# Electron affinity, ionisation energy and minimum direct gap of films with (110) faces

The table below lists the electron affinity, ionisation energy and minimum direct gap of 11 films with (110) faces, all calculated with r2SCAN in VASP 6.6.1. Before these calculations, all structures were relaxed with PBE.

| crystal | crystal structure | film | electron affinity (eV) | ionisation energy (eV) | minimum direct gap (eV) |
|---|---|---|---|---|---|
| BiVO4(110) | I4_1/amd | 10.5 Å | 5.172 | 7.995 | 2.87 |
| SiO2(110) | C222_1 | 13.2 Å | 4.668 | 6.776 | 2.11 |
| Sn(110) | diamond | 9.4 Å, H-capped | 4.138 | 4.729 | 0.59 |
| GaSb(110) | zinc blende | 17.6 Å | 4.071 | 4.674 | 0.66 |
| BN(110) | zinc blende | 9.0 Å | 4.013 | 6.912 | 3.33 |
| PbTe(110) | rock salt | 18.6 Å | 3.898 | 4.966 | 1.12 |
| InSb(110) | – | 9 Å, Sb at the surface | 3.848 | 4.817 | 1.00 |
| Si(110) | diamond | 17.4 Å, H-capped | 3.720 | 4.799 | 1.08 |
| AlAs(110) | zinc blende | 4.1 Å | 3.641 | 5.912 | 2.50 |
| Rb2BrCl(110) | P4/mmm | 14.5 Å | 0.995 | 5.652 | 4.66 |
| KBH4(110) | F-43m | 11.9 Å | 0.708 | 6.752 | 6.04 |

The largest minimum direct gap in the table belongs to KBH4(110) (6.04 eV), and the smallest to Sn(110) (0.59 eV). By and large, the ionisation energy rises with the minimum direct gap. Crystals whose minimum direct gap is larger tend to have an ionisation energy that is higher. Rb2BrCl(110) goes against this: its minimum direct gap is larger than that of SiO2(110) (4.66 eV against 2.11 eV), yet its ionisation energy is lower (5.652 eV against 6.776 eV). Another pair that goes against the trend is KBH4(110) and BiVO4(110). The minimum direct gap of KBH4(110) is larger (6.04 eV vs 2.87 eV), but its ionisation energy of 6.752 eV is lower than the 7.995 eV of BiVO4(110).